# The interlayer binding energy, layer spacing and mean nearest-neighbour distance of sheets that contain germanium as calculated

Calculations with rev-vdW-DF2 in VASP supply the interlayer binding energy, layer spacing and mean nearest-neighbour distance of 9 sheets that contain germanium, and the table collects the results.

| crystal | form | binding energy of the two layers (J/m²) | layer spacing (Å) | mean nearest-neighbour distance (Å) |
|---|---|---|---|---|
| GeBi2Te3Se | parallel, Te over Bi | 0.304 | 14.22 | 2.9983 |
| GeSb2Te4 | parallel, Te over Te | 0.197 | 15.03 | 2.9818 |
| GeSb2Te3S | turned 180°, Te over Te | 0.198 | 14.53 | 2.9088 |
| GeBiSbSe4 | parallel, Se over a deeper Se | 0.337 | 13.19 | 2.8079 |
| GeSb2Se4 | turned 180°, Se over a deeper Se | 0.343 | 13.26 | 2.7868 |
| GeBiSbS4 | parallel, S over Ge | 0.294 | 13.01 | 2.6784 |
| GeSb2S4 | turned 180°, S over S | 0.193 | 13.59 | 2.6562 |
| GeSe | turned 180°, Ge over Ge | 0.263 | 4.45 | 2.5650 |
| GeC | parallel, C over Ge | 0.303 | 3.54 | 1.8660 |

GeSb2Te4 stands out with a layer spacing of 15.03 Å, the largest in the table, while the layer spacing of GeC, at 3.54 Å, is the smallest. Crystals with a larger layer spacing tend to have a larger mean nearest-neighbour distance as well, although this is a tendency rather than a strict rule. Compare GeSb2S4 with GeBiSbSe4: GeSb2S4 has the larger layer spacing, 13.59 Å against 13.19 Å, while its mean nearest-neighbour distance of 2.6562 Å is smaller than the 2.8079 Å of GeBiSbSe4. Among the crystals in the table, 6 contain antimony. Their mean layer spacing is 13.77 Å, whereas the mean for the others is 7.40 Å.